Calculated outward shift of the neighbours, defect formation energy and maximum shift of a host atom for point defects in crystals that contain oxygen

What follows is a table of outward shift of the neighbours, defect formation energy and maximum shift of a host atom for 11 point defects in crystals that contain oxygen, all of it calculated with PET-OMAD-S+D3(BJ) in UPET.

| crystal | crystal structure | defect | mean outward shift of neighbours (Å) | defect formation energy (eV) | max. shift of a host atom (Å) |
|---|---|---|---|---|---|
| GeSnO4 | Cmmm | Ge-on-Sn antisite, cell of 24 atoms | -0.103 | 0.13 | 0.132 |
| ZrHf2TiO8 | Pmm2 | Zr-on-Hf antisite (site 1 of 2), cell of 24 atoms | 0.013 | 0.30 | 0.025 |
| Cu7AgO4 | P2/m | Cu vacancy (site 4 of 4), cell of 23 atoms | -0.291 | 0.57 | 0.299 |
| Au2O3 | Fdd2 | O vacancy (2-fold site), cell of 29 atoms | -0.167 | 0.99 | 0.200 |
| SiO2 | P1 | O vacancy (site 1 of 8), cell of 23 atoms | -0.164 | 1.35 | 0.335 |
| HfTiO4 | P-42_1m | Ti-on-Hf antisite, cell of 24 atoms | -0.080 | 1.49 | 0.106 |
| AlGa2InO6 | R3 | In-on-Al antisite, cell of 40 atoms | 0.166 | 4.15 | 0.226 |
| ZrTi2Pb3O9 | Pm | Pb vacancy (6-fold site), cell of 29 atoms | 0.211 | 4.32 | 0.675 |
| PbTiO3 | P4mm | Pb vacancy, cell of 29 atoms | 0.180 | 4.72 | 0.534 |
| Ba3In2SeO5 | P4/mmm | Ba vacancy (12-fold site), cell of 32 atoms | 0.153 | 7.79 | 0.361 |
| CaH2CClO3 | C2/m | Ca vacancy, cell of 31 atoms | 0.044 | 8.34 | 0.951 |

- The outward shifts of the neighbours range from -0.291 Å for the Cu vacancy in Cu7AgO4 up to 0.211 Å for the Pb vacancy in ZrTi2Pb3O9.
- I see a general tendency for the defect formation energy to be higher when the outward shift of the neighbours is larger. It is a tendency, not a law.
- The Zr-on-Hf antisite in ZrHf2TiO8 and the O vacancy in SiO2 break the pattern. With 0.013 Å, the Zr-on-Hf antisite in ZrHf2TiO8 has the larger outward shift of the neighbours (against -0.164 Å for the O vacancy in SiO2), while its defect formation energy of 0.30 eV is lower than the 1.35 eV of the O vacancy in SiO2.

The defects are neutral, and their energies are for atoms exchanged with the pure elements.